## Computed volume per atom and density across crystals of space group Amm2 that contain arsenic

So far, 8 crystals of space group Amm2 that contain arsenic have been calculated with PET-OMat-S+D3(BJ) in UPET, and their volume per atom and density are listed in the table.

```
crystal   volume per atom (Å³)  density (g/cm³)
AlBAsN                  16.236              3.2
B2AsN                   13.031              3.5
Al3BAs4                 20.436              4.0
GaBAsN                  16.528              4.3
Al3InAs4                24.093              4.3
InBAsN                  19.555              4.6
In4AsP3                 26.304              4.9
In4Sb3As                33.401              5.6
```

For density, the range runs from 3.2 g/cm³ for AlBAsN up to 5.6 g/cm³ for In4Sb3As. In general, the density is higher where the volume per atom is larger, with some exceptions. The trend does not hold for Al3BAs4 and GaBAsN. Although Al3BAs4 has the larger volume per atom (20.436 Å³ against 16.528 Å³), its density is lower: 4.0 g/cm³ against 4.3 g/cm³. Density is the mean atomic mass divided by the volume per atom. With the mass in u and the volume in Å³, multiplying by 1.6605 gives g/cm³. Along AlBAsN 3.2 g/cm³, GaBAsN 4.3 g/cm³, InBAsN 4.6 g/cm³, one element is replaced by the next one down its group, and the density goes up at each step. These calculations leave open whether all the crystals can be made, and some are known only on paper.